The table lists the volume per atom, band gap, density and bulk modulus of 6 crystals of space group P-6m2 that contain sulfur, calculated with PBEsol in Quantum ESPRESSO.

\begin{tabular}{lrrrr}
\hline
crystal & volume per atom (Å³) & band gap (eV) & density (g/cm³) & bulk modulus (GPa) \\
\hline
Ca3SeS2 & 23.473 & 1.744 & 3.1 & 57 \\
Y4AsPS3 & 24.067 & 0.000 & 4.3 & 71 \\
Na2Be3S4 & 19.855 & 2.329 & 1.9 & 38 \\
Ba3SeS2 & 32.915 & 2.003 & 4.7 & 43 \\
Y2Se2S & 28.919 & 0.772 & 4.2 & 60 \\
V2SiS2N2 & 11.337 & 0.000 & 4.6 & 203 \\
\hline
\end{tabular}

In most cases, a crystal with a larger band gap has a lower bulk modulus.